### Volumes per atom for a set of crystals of space group R3m

This section reports volumes per atom of 12 crystals of space group R3m, computed with r2SCAN in the unnamed code. Unlike the other columns, the mean atomic mass is obtained from the formula and not computed.

| crystal | volume per atom (Å³) | mean atomic mass (u) |
|---|---|---|
| MgZnO2 | 11.825 | 30.4 |
| KNbO3 | 13.012 | 36.0 |
| MoSiC2 | 11.605 | 37.0 |
| MgZnS2 | 21.079 | 38.5 |
| Si3Ge | 20.725 | 39.2 |
| ZnS | 19.582 | 48.7 |
| BaSrZr2O6 | 14.591 | 50.3 |
| MgZnSe2 | 24.459 | 61.9 |
| CdS | 25.399 | 72.2 |
| BaPbO3 | 15.813 | 78.5 |
| Ga2In2Sb3As | 30.508 | 101.2 |
| SnPb4TeSe4 | 30.024 | 139.1 |

A higher mean atomic mass mostly goes with a larger volume per atom in this set. The tendency does not hold for BaSrZr2O6 compared with MgZnS2. With a higher mean atomic mass (50.3 u, against 38.5 u for MgZnS2), BaSrZr2O6 has a smaller volume per atom, 14.591 Å³ against 21.079 Å³. Another case: with mean atomic mass values of 78.5 u for BaPbO3 and 39.2 u for Si3Ge, BaPbO3 has the higher mean atomic mass, while its volume per atom of 15.813 Å³ is smaller than the value of 20.725 Å³ found for Si3Ge. In the series MgZnO2 11.825 Å³, MgZnS2 21.079 Å³, MgZnSe2 24.459 Å³, where one element is replaced by the next heavier member of its group, the volume per atom rises monotonically.